## Table of transverse speed of sound, formation energy, bulk modulus and shear modulus: crystals of space group Pmmm

This page collects calculated values of transverse speed of sound, formation energy, bulk modulus and shear modulus for 14 crystals of space group Pmmm. All calculations were carried out in UPET 0.3.1 with PET-OMat-S. Not every crystal considered here is necessarily one that can be made, and calculations of this kind do not settle the question. Some exist only on paper.

```
crystal,transverse speed of sound (km/s),formation energy (eV/atom),bulk modulus (GPa),shear modulus (GPa)
Co3Ni2IrRu2,3.13,0.12,212.69,115
FeNiPt2,2.68,-0.20,192.30,114
CoNiW2,2.53,0.06,253.14,97
Co3Ni2Ru,3.14,0.08,189.76,95
VNi4Mo,3.20,-0.16,209.77,91
Mg2Co3Ni3C2,3.59,-0.13,185.16,84
Co3Pd,2.93,0.05,168.03,83
TiTaAlRu,2.56,-0.37,169.19,62
AlNiAgPt,2.34,-0.38,159.82,62
ErZrC4,2.46,0.24,158.20,49
TiAlCoAg,2.61,-0.13,132.85,46
GaNi2Cu2Ag3,2.04,0.04,124.40,39
Ta3Nb3W2,1.52,-0.01,202.39,32
Mg3HgTe2Se2,1.76,-0.70,49.54,18
```

Taken as a whole, the entries with a higher shear modulus also show a higher transverse speed of sound in most cases. The trend does not hold for FeNiPt2 and Mg2Co3Ni3C2. Although the shear modulus of FeNiPt2 is higher (114 GPa compared with 84 GPa), its transverse speed of sound of 2.68 km/s is lower than the 3.59 km/s of Mg2Co3Ni3C2. For the 6 entries that contain cobalt, the transverse speed of sound averages 2.99 km/s. The corresponding mean for the other entries is 2.32 km/s. The transverse speeds of sound range from 1.52 km/s for Ta3Nb3W2 to 3.59 km/s for Mg2Co3Ni3C2.